For 18 crystals of space group Cm that contain arsenic I computed the band gaps with r2SCAN. The calculations were carried out in VASP, and the table summarizes the results. I took the crystal structures from earlier relaxations performed with PBE. I obtained the mean atomic mass from the chemical formula alone, not from the calculations.

| crystal | band gap (eV) | mean atomic mass (u) |
|---|---|---|
| Bi7As3 | 0.00 | 168.76 |
| Al3InAs3N | 0.00 | 54.32 |
| Ga3In3Sb4As2 | 0.00 | 99.21 |
| Sn5SbAs6 | 0.00 | 97.07 |
| Ga4SbAs5 | 0.00 | 77.53 |
| TaNb3AsP3 | 0.00 | 78.44 |
| TaNbAsP | 0.00 | 94.94 |
| Ga7InAs7P | 0.46 | 72.39 |
| AlGa3SbAs3 | 0.55 | 72.83 |
| Cs4Sb3As2P | 0.64 | 107.77 |
| In6AsP5 | 0.67 | 76.56 |
| AlGaInAs3 | 0.68 | 72.72 |
| GaB5As6 | 0.69 | 47.78 |
| AlGa2SbAs2 | 0.75 | 73.01 |
| Al3Ga3Sb2As4 | 0.88 | 69.44 |
| AlGa4As5 | 0.93 | 68.05 |
| Al4In3As6P | 1.25 | 66.64 |
| Al12SbAs8P3 | 1.68 | 47.41 |

With mean atomic masses of 47.78 u and 47.41 u, GaB5As6 and Al12SbAs8P3 are almost alike in this respect. Their band gaps, however, are distinctly different: 0.69 eV and 1.68 eV. Crystals with a higher mean atomic mass tend to have a smaller band gap, although the trend is not strict. The trend breaks down for In6AsP5 relative to Al3InAs3N. Its mean atomic mass is higher, at 76.56 u against 54.32 u, but its band gap is larger, at 0.67 eV against 0.00 eV. A further exception is found for Cs4Sb3As2P and Ga4SbAs5: Cs4Sb3As2P has the higher mean atomic mass (107.77 u against 77.53 u), yet its band gap of 0.64 eV is larger than the 0.00 eV of Ga4SbAs5. Of the crystals in the table, 8 contain aluminium. Their band gap averages 0.84 eV, against 0.25 eV for all others.